### Table of band gap and effective electron mass for crystals of three elements

The following band gap and effective electron mass of 9 crystals of three elements come from calculations I ran in GPAW 26.7.0 with LDA+SOC. I took the structures from an earlier relaxation at the PBEsol level.

| crystal | band gap (eV) | electron mass (mₑ) |
|---|---|---|
| Zn3TeSe2 (I-4m2) | 0.62 | 0.068 |
| Ga2BP3 (P3m1) | 0.71 | 0.377 |
| TiSnS4 (I-4) | 0.81 | 0.641 |
| Ga3AsP2 (P3m1) | 1.03 | 0.080 |
| Al4As3P (Amm2) | 1.11 | 0.300 |
| AlGa2P3 (P3m1) | 1.43 | 0.356 |
| ZrTiS4 (I-4) | 1.45 | 1.117 |
| HfTiS4 (I-4) | 1.54 | 1.234 |
| LiLuF4 (P2/c) | 6.21 | 0.647 |

On the whole, the effective electron mass rises with the band gap, though not for every pair. Ga3AsP2 and Ga2BP3 go against this: Ga3AsP2 has the larger band gap of the two (1.03 eV against 0.71 eV), yet its effective electron mass is smaller (0.080 mₑ against 0.377 mₑ). At the top end of band gap is LiLuF4 with 6.21 eV. At the bottom end is Zn3TeSe2 with 0.62 eV. Although the band gap of AlGa2P3 (1.43 eV) is close to that of ZrTiS4 (1.45 eV), their values of effective electron mass, 0.356 mₑ and 1.117 mₑ, are well separated.